Calculated formation energy and maximum atomic spin moment of crystals of four elements

We look at 14 crystals of four elements. The table gives their formation energy and maximum atomic spin moment. The values were calculated in VASP 6.6.1 with PBE+U.

| crystal | formation energy (eV/atom) | max. spin moment of an atom (μB) |
|---|---|---|
| Sr3Eu2Sn2As6 (Pbam) | -0.902 | 6.73 |
| Eu3Al2GaSi3 (P6_3/mmc) | -0.459 | 6.73 |
| Sr4Mg3MnF16 (Cm) | -3.910 | 4.67 |
| InFeHg4O7 (P6_3/mmc) | -0.964 | 4.29 |
| VMnFeO6 (P4_2nm) | -1.931 | 4.27 |
| Na2MnGeO5 (P4/nmm) | -1.956 | 3.00 |
| Cs2Cr2In2O7 (P-31m) | -1.968 | 2.98 |
| SrMgCr4O8 (Imm2) | -2.171 | 2.97 |
| MgV4Co3O12 (C2/m) | -2.087 | 2.67 |
| La2CoRuO6 (P2_1/c) | -2.676 | 2.63 |
| NbCoO2F2 (C2/c) | -2.483 | 2.22 |
| Li6Ti2CrF18 (P-3m1) | -3.332 | 2.00 |
| SrVAgF6 (P-31c) | -3.120 | 1.89 |
| NbVCd2O7 (Ima2) | -2.241 | 0.00 |

Crystals with a higher formation energy mostly have a larger maximum atomic spin moment as well. The trend fails for MgV4Co3O12 and Sr4Mg3MnF16. Their formation energy values are -2.087 eV/atom and -3.910 eV/atom. Their maximum atomic spin moment values are 2.67 μB and 4.67 μB. The maximum atomic spin moment of MgV4Co3O12 is smaller, although its formation energy is higher. On average, the maximum atomic spin moment is 2.78 μB for the crystals that contain oxygen, of which there are 9. It is 4.40 μB for the rest.